### Crystals of space group Fm-3m: density and effective electron mass

Each row of the table belongs to one of 13 crystals of space group Fm-3m and gives density and effective electron mass, calculated with r2SCAN in the unnamed code.

| crystal | density (g/cm³) | electron mass (mₑ) |
|---|---|---|
| Tl2SnCl6 | 4.88 | 0.482 |
| Ba2TaAsO6 | 7.29 | 0.693 |
| Cs2InAgF6 | 5.39 | 0.448 |
| BaSrGe2O6 | 6.72 | 0.118 |
| NaLaZr2O6 | 5.23 | 2.814 |
| NaLaSn2O6 | 6.30 | 0.243 |
| LiRePb2O6 | 9.41 | 0.750 |
| BaZr2PbO6 | 7.07 | 0.389 |
| Cs2AgSbCl6 | 3.83 | 0.364 |
| Ca2ScTaO6 | 5.21 | 0.563 |
| ZrSnPb2O6 | 8.58 | 0.297 |
| In2SiF6 | 4.11 | 0.532 |
| Ca2MgTeO6 | 4.62 | 0.411 |

Looking at the density alone, the range runs from 3.83 g/cm³ for Cs2AgSbCl6 to 9.41 g/cm³ for LiRePb2O6. No clear link between the effective electron mass and the density can be seen here. For the 3 crystals that contain lead, the mean density comes to 8.35 g/cm³. The other crystals give a mean of 5.36 g/cm³.